Fermi velocity and density of states near the Fermi level across crystals that contain silver

For 11 crystals that contain silver, the table gives the Fermi velocity and density of states near the Fermi level as calculated with SCAN in GPAW 26.7.0. A relaxation with PBE provides the crystal structures used here. The calculations do not produce the mean atomic mass, which follows from the chemical formula.

| crystal | structure | mean Fermi velocity (×10⁵ m/s) | mean atomic mass (u) | DOS within 0.2 eV of the Fermi level (states/eV per atom) |
|---|---|---|---|---|
| MgAg3 | Cu3Au type | 12.641 | 86.98 | 0.3 |
| LiAg | I4_1/amd | 9.047 | 57.41 | 0.3 |
| Li2Ag | R3m | 9.421 | 40.58 | 0.3 |
| TiCu2Ag | Heusler | 3.607 | 70.71 | 0.7 |
| AlCoAg | P3m1 | 4.755 | 64.59 | 0.4 |
| InAgPCl | P-6m2 | 5.681 | 72.28 | 0.5 |
| AgAu | R-3m | 13.653 | 152.42 | 0.3 |
| TiGa2Ag | Heusler | 4.627 | 73.80 | 0.6 |
| LuAg | CsCl type | 6.957 | 141.42 | 0.5 |
| Al2CuAg | Heusler | 9.244 | 56.34 | 0.4 |
| TiAl2Ag | Heusler | 4.439 | 52.43 | 0.6 |

The data show a broad trend in which the Fermi velocity is lower where the density of states near the Fermi level is higher. Compared with AlCoAg, LuAg has a higher density of states near the Fermi level (0.5 states/eV per atom against 0.4 states/eV per atom) but a higher Fermi velocity (6.957 ×10⁵ m/s against 4.755 ×10⁵ m/s), contrary to the trend.